The band gaps reported here for 10 crystals of three elements are calculated values. They were obtained with VASP, using PBE+rVV10L. All calculations were performed on structures previously relaxed with rVV10. The mean atomic mass is not a calculated quantity. It follows directly from the chemical formula.

| crystal | structure | mean atomic mass (u) | band gap (eV) |
|---|---|---|---|
| RePBr | P-6m2 | 99.03 | 0.00 |
| ZnSnO2 | P4mm | 54.02 | 1.41 |
| CdSn3O4 | P4mm | 66.57 | 0.57 |
| VSnSe4 | P2/m | 80.92 | 0.00 |
| ReAsBr | P-6m2 | 113.68 | 0.00 |
| Ge3Sn5O8 | Cm | 58.71 | 1.58 |
| PtSn3S8 | P-3m1 | 67.31 | 0.60 |
| ReSbBr | P-6m2 | 129.29 | 0.00 |
| ZnSn3O4 | P4mm | 60.69 | 1.22 |
| Cd3Sn5O8 | Cm | 66.17 | 0.34 |

In general, a larger band gap is accompanied by a lower mean atomic mass. An exception to this trend is PtSn3S8: its band gap is larger than that of Cd3Sn5O8 (0.60 eV vs 0.34 eV), yet its mean atomic mass is higher (67.31 u vs 66.17 u). The 5 crystals that contain oxygen have a mean band gap of 1.02 eV, whereas the mean for the remaining crystals is 0.12 eV.